The table lists the minimum direct gap and electron affinity of 18 films that contain cadmium, calculated with HSE06@PBE in GPAW. The geometries come from a prior relaxation with PBE.

| crystal | crystal structure | film | minimum direct gap (eV) | electron affinity (eV) |
|---|---|---|---|---|
| Li4CdP2(11-20) | R-3m | 8.7 Å | 1.63 | 3.09 |
| SrCd2P2(0001) | P-3m1 | 7.3 Å | 1.41 | 3.22 |
| Zn2CdSe2S(010) | Cm | 4.1 Å | 3.23 | 3.37 |
| CdZnS2(11-20) | P3m1 | 4.0 Å | 3.66 | 3.40 |
| CdTe(10-10) | wurtzite | 4.0 Å | 2.36 | 3.46 |
| MgCd2Te3(11-20) | P3m1 | 7.0 Å | 2.40 | 3.47 |
| ZnCdHgS3(010) | Cm | 4.1 Å | 2.86 | 3.75 |
| ZnCd3Te2Se2(010) | Cm | 8.9 Å | 2.09 | 3.89 |
| ZnCd2SeS2(010) | Imm2 | 6.2 Å | 2.39 | 3.91 |
| Cd2SnF6(100) | I4/mmm | 7.9 Å | 3.27 | 3.96 |
| Cd3Te2S(100) | I-4m2 | 9.1 Å | 1.82 | 3.99 |
| CdSe(110) | zinc blende | 6.6 Å | 2.20 | 4.03 |
| CdSiAs2(110) | I-42d | 8.5 Å | 1.48 | 4.03 |
| CdHgS2(11-20) | P3m1 | 6.3 Å | 2.48 | 4.12 |
| ZnCdSe2(11-20) | R3m | 12.6 Å | 2.10 | 4.19 |
| Zn3CdHg2Se6(010) | Cm | 6.3 Å | 2.06 | 4.19 |
| ZnCdHg2S4(010) | Cm | 6.2 Å | 2.22 | 4.25 |
| ZnCdO2(11-20) | P3m1 | 6.9 Å | 2.22 | 4.91 |

Here electron affinity and minimum direct gap vary without a clear connection. Of all entries, ZnCdO2(11-20) has the largest electron affinity, at 4.91 eV, and Li4CdP2(11-20) the smallest, at 3.09 eV. CdZnS2(11-20) (electron affinity 3.40 eV) and CdTe(10-10) (electron affinity 3.46 eV) are close in electron affinity but differ clearly in minimum direct gap, 3.66 eV against 2.36 eV.